## The density, lattice parameter b and lattice parameter a of crystals of space group Ama2 that contain nitrogen

For 6 crystals of space group Ama2 that contain nitrogen, the following table gives the density, lattice parameter b and lattice parameter a as calculated with PET-OMat-S in UPET 0.3.1.

```
crystal    density (g/cm³)   b (Å)  a (Å)
Ta3CN2                13.7  9.0685  5.870
MgGePb2N4              7.4  7.0714  7.560
AlGaIn2N4              5.9  6.7651  6.751
ScAl2InN4              4.4  6.6992  6.639
Al2GaInN4              5.0  6.5183  6.514
Al2GaBN4               4.1  6.0291  6.032
```

- The lattice parameter b ranges from 6.0291 Å for Al2GaBN4 to 9.0685 Å for Ta3CN2.
- Where the lattice parameter b is larger, the density is mostly higher too.
- ScAl2InN4 and Al2GaInN4 go against this tendency: ScAl2InN4 has the larger lattice parameter b (6.6992 Å against 6.5183 Å), yet its density is lower (4.4 g/cm³ against 5.0 g/cm³).
- Averaged over the 3 crystals that contain gallium, the lattice parameter b is 6.4375 Å, compared with 7.6130 Å for the rest.